Calculated values of minimum optical phonon frequency and volume per atom are reported here for 9 crystals that contain tantalum. They were obtained with SevenNet at the SevenNet-0 level.

| crystal | min. optical phonon at Γ (cm⁻¹) | volume per atom (Å³) |
|---|---|---|
| ScTaMnCo (P4mm) | 105 | 14.4 |
| Rb3TaNb2O9 (Cm) | 55 | 14.1 |
| TaNbVN3 (P-6) | 77 | 11.0 |
| Y2TaNbO8 (P2) | 110 | 12.7 |
| TaW2CN2 (Cm) | 97 | 10.7 |
| HfTaC2 (P-3m1) | 58 | 12.3 |
| YTaO4 (Pmn2_1) | 21 | 22.6 |
| TaWMo2 (Cmm2) | 51 | 16.5 |
| TaHg3 (Cu3Au type) | 41 | 20.8 |

On the whole, the minimum optical phonon frequency tends to be lower where the volume per atom is larger. ScTaMnCo and HfTaC2 provide a counterexample. The volume per atom of ScTaMnCo is larger (14.4 Å³ against 12.3 Å³), but the minimum optical phonon frequency of ScTaMnCo is higher (105 cm⁻¹ against 58 cm⁻¹). The values of minimum optical phonon frequency span the interval between 21 cm⁻¹, for YTaO4, and 110 cm⁻¹, for Y2TaNbO8.